Films with (110) faces and their mean nearest-neighbour distance, density of states near the Fermi level and work function

The table below lists mean nearest-neighbour distance, density of states near the Fermi level and work function for 8 films with (110) faces, all calculated with PBEsol in GPAW 26.7.0.

\begin{tabular}{lrrrrr}
\hline
crystal & crystal structure & film & mean nearest-neighbour distance (Å) & DOS within 0.2 eV of the Fermi level (states/eV per atom) & work function (eV) \\
\hline
Al(110) & fcc & 14.2 Å & 2.8034 & 0.43 & 4.142 \\
Ti2ZnPd(110) & – & 9 Å, Pd at the surface & 2.6199 & 0.89 & 4.246 \\
CoSi2(110) & fluorite & 11.3 Å & 2.2939 & 0.46 & 4.945 \\
NiGe(110) & Pnma & 5.8 Å & 2.2599 & 0.55 & 4.563 \\
WMoSi4(110) & – & 9 Å, Mo at the surface & 2.5289 & 0.47 & 4.337 \\
NbWSi4(110) & – & 9 Å, Nb at the surface & 2.5784 & 0.59 & 3.799 \\
LiAl(110) & Fd-3m & 11.2 Å & 2.7130 & 0.24 & 4.075 \\
Pd(110) & fcc & 6.8 Å & 2.6615 & 2.25 & 4.838 \\
\hline
\end{tabular}

Sorting the table by density of states near the Fermi level does not bring the work functions into any clear order. The density of states near the Fermi level ranges from 0.24 states/eV per atom for LiAl(110) to 2.25 states/eV per atom for Pd(110).